## Calculated elastic constant C12 and volume per atom of crystals of space group P-6 that contain germanium

Here we compare 10 crystals of space group P-6 that contain germanium by their elastic constant C12 and volume per atom. The values are not measured but calculated, with MACE-MPA-0 in MACE 0.3.16.

```
crystal	C12 (GPa)	volume per atom (Å³)
Ti3Pt3Si2Ge	104.33	15.219
Ti3Ni3Si2Ge	105.18	13.448
Hf3Co3SiGe2	111.92	15.028
Pd4SiGe	133.45	14.993
Ta3Ni3SiGe2	135.02	14.029
Co3Mo3SiGe2	162.51	12.970
Pd3Pt3Si2Ge	170.11	15.048
TaCo6SiGe	193.15	11.764
Ta3Ir3SiGe2	218.06	15.361
TaIr6SiGe	324.35	14.480
```

Ordering the crystals by elastic constant C12 does not bring any evident order to their volume per atom. The largest volume per atom in the table belongs to Ta3Ir3SiGe2, at 15.361 Å³, and the smallest to TaCo6SiGe, at 11.764 Å³.